The formation energy and mean nearest-neighbour distance given here for 18 crystals that contain zirconium came from LDA calculations run in CP2K.

| crystal | structure | formation energy (eV/atom) | mean nearest-neighbour distance (Å) |
|---|---|---|---|
| ZrPbTe3 | R3m | −0.645 | 2.89 |
| ZrPb | Pnma | −0.264 | 2.89 |
| ZrTe | NiAs type | −0.946 | 2.89 |
| Zr5AlSn3 | P6_3/mcm | −0.676 | 2.83 |
| Zr2SiAs | Pmn2_1 | −0.967 | 2.64 |
| ZrTi2MoSi4 | Pm | −0.701 | 2.47 |
| Zr4SeC2S | P-3m1 | −1.476 | 2.40 |
| Zr3Ti3In2C2 | Pmmm | −0.626 | 2.32 |
| Zr2CN | Pm | −1.477 | 2.28 |
| Zr3CN | R3c | −1.269 | 2.25 |
| ZrMo3N4 | Cmmm | −0.928 | 2.14 |
| Cs2ZrZn3F12 | R-3m | −3.015 | 2.08 |
| ZrO2 | P2_1/c | −3.839 | 2.07 |
| ZrSn2Pb3O9 | Amm2 | −1.954 | 2.07 |
| ZrSnO4 | I4_1/a | −2.802 | 1.98 |
| ZrTiO4 | P2_1/m | −3.573 | 1.96 |
| ZrSiO4 | Cmmm | −3.201 | 1.84 |
| Zr3Si3N8 | Pm | −1.463 | 1.81 |

Where the mean nearest-neighbour distance was larger, the formation energy was mostly higher too. Not every pair followed it. ZrTe had a larger mean nearest-neighbour distance than Zr3Ti3In2C2 (2.89 Å against 2.32 Å), but a formation energy of −0.946 eV/atom, which was lower than the −0.626 eV/atom of Zr3Ti3In2C2. Another exception was found for Cs2ZrZn3F12, which had a larger mean nearest-neighbour distance than Zr3Si3N8 (2.08 Å and 1.81 Å) but a formation energy that was lower (−3.015 eV/atom and −1.463 eV/atom). Although ZrSiO4 and Zr3Si3N8 were close in mean nearest-neighbour distance, at 1.84 Å and 1.81 Å, their formation energies of −3.201 eV/atom and −1.463 eV/atom were clearly apart.